# Table of electron mean free path at 300 K, mean nearest-neighbour distance and Drude plasma energy for crystals of space group R-3m

In the table, 6 crystals of space group R-3m are listed together with their electron mean free path at 300 K, mean nearest-neighbour distance and Drude plasma energy, obtained from PBEsol calculations performed in the unnamed code.

| crystal | electron mean free path at 300 K (nm) | mean nearest-neighbour distance (Å) | Drude plasma energy (eV) |
|---|---|---|---|
| Pt | 3.61 | 2.747 | 7.39 |
| ZrTiGe2 | 11.14 | 2.607 | 2.28 |
| In2SbP | 4.07 | 2.809 | 6.59 |
| Hf2C | 6.45 | 2.252 | 4.13 |
| Zr2C | 7.61 | 2.280 | 3.85 |
| Ti2C | 5.83 | 2.095 | 3.68 |

The electron mean free paths at 300 K roughly run against the Drude plasma energies, with the shorter electron mean free paths at 300 K found mostly among the crystals of higher Drude plasma energy. Compare Hf2C and Ti2C: the Drude plasma energy is higher for Hf2C (4.13 eV against 3.68 eV), whereas the electron mean free path at 300 K of Hf2C is longer (6.45 nm against 5.83 nm). This does not follow the tendency. Descending the group for the exchanged element (Ti2C 3.68 eV, Zr2C 3.85 eV, Hf2C 4.13 eV), each step raises the Drude plasma energy.